### Calculated change in volume per atom and distance to the site's neighbours for point defects in crystals that contain germanium

Each row is one of 10 point defects in crystals that contain germanium, with its calculated change in volume per atom and distance to the site's neighbours. The method was PET-OMAD-S+D3(BJ), and the program was UPET.

<table>
<tr><th>crystal</th><th>crystal structure</th><th>defect</th><th>change in volume (%)</th><th>mean distance to neighbours (Å)</th></tr>
<tr><td>ZnCu2GeS4</td><td>Pmn2_1</td><td>In-doped, cell of 32 atoms</td><td>1.6</td><td>2.43</td></tr>
<tr><td>SiGe3O8</td><td>Pmmm</td><td>Sb-doped, cell of 48 atoms</td><td>1.7</td><td>1.95</td></tr>
<tr><td>Si7Ge6C</td><td>R3</td><td>B-doped, cell of 28 atoms</td><td>-2.8</td><td>2.07</td></tr>
<tr><td>Ru4Si3Ge</td><td>R3</td><td>Al-doped, cell of 32 atoms</td><td>-0.3</td><td>2.68</td></tr>
<tr><td>GeO2</td><td>P4_2/mnm</td><td>25% F, −1.6% biaxial strain in the (001) plane</td><td>9.7</td><td>2.05</td></tr>
<tr><td>Mg2Ge</td><td>antifluorite</td><td>Sn-doped, cell of 24 atoms</td><td>2.3</td><td>2.80</td></tr>
<tr><td>Ge5Sn3</td><td>P3m1</td><td>Tl-doped, cell of 32 atoms</td><td>0.2</td><td>2.59</td></tr>
<tr><td>MgGeP2</td><td>I-42d</td><td>Bi-doped, cell of 32 atoms</td><td>2.4</td><td>2.60</td></tr>
<tr><td>ZnGeSb2</td><td>I-42d</td><td>Al-doped, cell of 32 atoms</td><td>0.7</td><td>2.64</td></tr>
<tr><td>GeSn3O8</td><td>Pmmm</td><td>Ga-doped, cell of 24 atoms</td><td>-2.2</td><td>1.96</td></tr>
</table>

The change in volume per atom of GeO2 with 25% F is the largest here, at 9.7 %. That of B-doped Si7Ge6C is the smallest, at -2.8 %. The change in volume per atom does not follow the distance to the site's neighbours in any clear way. Compare B-doped Si7Ge6C (distance to the site's neighbours 2.07 Å, change in volume per atom -2.8 %) with GeO2 with 25% F (distance to the site's neighbours 2.05 Å, change in volume per atom 9.7 %). The distance to the site's neighbours is nearly equal, the change in volume per atom is not.